Calculations with GPAW 26.7.0 at the PBE0@PBE level supply the minimum direct gaps of the 7 crystals of space group P-3m1 that contain nitrogen assembled in the table. All crystals were first relaxed at the PBE level, and these structures were then used throughout. Mean atomic masses are included for reference and follow from the formulas rather than from any calculation.

```
crystal  mean atomic mass (u)  minimum direct gap (eV)
LaIn2N3                  68.4                     2.15
SrMg2N2                  32.8                     3.42
AlIn2N3                  49.8                     2.58
Li2SnN2                  32.1                     3.73
CaMg2N2                  23.3                     3.75
GaIn2N3                  56.9                     1.88
Li2HfN2                  44.1                     4.61
```

The data suggest that the mean atomic mass is generally lower in crystals whose minimum direct gap is larger. One pair that goes against it is Li2HfN2 and Li2SnN2. Although Li2HfN2 has the larger minimum direct gap, 4.61 eV compared with 3.73 eV, its mean atomic mass of 44.1 u is higher than the 32.1 u of Li2SnN2. Averaged over the 3 crystals that contain indium, the minimum direct gap is 2.20 eV, while the other crystals average 3.88 eV.